I calculated the lattice parameter a and density of 12 crystals of space group P4/nmm that contain antimony with PBE, using Quantum ESPRESSO, and the values are collected below.

```
crystal   a (Å)  density (g/cm³)
KMgSb     4.843            3.153
NaMgSb    4.653            3.368
KCdSb     4.868            4.612
LiZnSb    4.307            5.123
SrZnSbF   4.329            5.463
CrSbPO    3.928            5.627
LaSbSe2O  4.102            5.841
MgAgSb    4.454            6.165
LaSbTe    4.426            6.817
Mn2Sb     3.910            7.703
Hf2Sb     4.092           11.956
Pt2Sb     3.996           15.173
```

Crystals with a larger lattice parameter a mostly have a lower density. MgAgSb and LiZnSb go against this. MgAgSb has the larger lattice parameter a of the two (4.454 Å against 4.307 Å), but its density of 6.165 g/cm³ is higher than the 5.123 g/cm³ of LiZnSb. I find a further exception in CrSbPO and LaSbTe. For CrSbPO I get a lattice parameter a of 3.928 Å and a density of 5.627 g/cm³, whereas LaSbTe, with the larger lattice parameter a of 4.426 Å, has a density of 6.817 g/cm³, which is higher.